The table summarizes r2SCAN results from GPAW 26.7.0 for the band gaps of 8 crystals of space group Pc. All calculations start from structures that had already been relaxed with PBEsol. Only the mean atomic mass is not computed here. It is fixed by the formula of each crystal.

| crystal | band gap (eV) | mean atomic mass (u) |
|---|---|---|
| Li2GeSnN2O2 | 2.8 | 33 |
| ScNbO4 | 3.1 | 34 |
| Ga4As3P | 1.3 | 67 |
| ScTaO4 | 3.5 | 48 |
| Li2Ga2SO3 | 3.7 | 29 |
| Nb2AsPO8 | 2.6 | 35 |
| Li2Ga2S3O | 3.5 | 33 |
| TaNbP2 | 0.0 | 84 |

At one end of the range sits Li2Ga2SO3, with a band gap of 3.7 eV. At the other end is TaNbP2, with 0.0 eV. In this set the mean atomic mass and the band gap pull in opposite directions: where the mean atomic mass is higher, the band gap is mostly smaller. Not every crystal follows this pattern. Compare ScTaO4 and Li2GeSnN2O2, whose mean atomic mass values are 48 u and 33 u, respectively. Although the mean atomic mass of ScTaO4 is higher, its band gap (3.5 eV) is larger than that of Li2GeSnN2O2 (2.8 eV).

Not all of these crystals need be possible to make, and calculations of this kind cannot settle the question. Some exist only on paper.